**Minimum direct gap and maximum zone-centre phonon frequency without LO shift for a set of crystals that contain oxygen**

For 10 crystals that contain oxygen, the table shows the minimum direct gap and maximum zone-centre phonon frequency without LO shift. These were obtained from PBE calculations in Quantum ESPRESSO.

| crystal | structure | minimum direct gap (eV) | max. phonon at Γ, no LO shift (cm⁻¹) |
|---|---|---|---|
| SiO2 | C2/c | 5.619 | 1218.31 |
| LaLuAl2O6 | R32 | 5.027 | 732.96 |
| La2Si2O7 | Fd-3m | 3.803 | 650.83 |
| TiSnPb2O6 | R3m | 2.583 | 742.28 |
| LaCuO2 | R-3m | 2.529 | 621.16 |
| Ba2TaBiO6 | Pmm2 | 2.345 | 756.69 |
| AlGaAg2O4 | P-3m1 | 2.097 | 696.31 |
| Ca4As2O | I4/mmm | 1.432 | 400.14 |
| BaCu2O2 | I4_1/amd | 1.397 | 576.75 |
| LaBeSbO | P4/nmm | 0.544 | 460.38 |

At the top of the range in maximum zone-centre phonon frequency without LO shift stands SiO2, with 1218.31 cm⁻¹. At the bottom stands Ca4As2O, with 400.14 cm⁻¹. Crystals with a larger minimum direct gap mostly have a higher maximum zone-centre phonon frequency without LO shift as well. There are exceptions. La2Si2O7 and Ba2TaBiO6 go against this tendency. The minimum direct gap of La2Si2O7 is larger, 3.803 eV against 2.345 eV. Yet its maximum zone-centre phonon frequency without LO shift is lower, 650.83 cm⁻¹ against 756.69 cm⁻¹. Some of these crystals exist only on paper. Calculations like these do not show whether they can be made.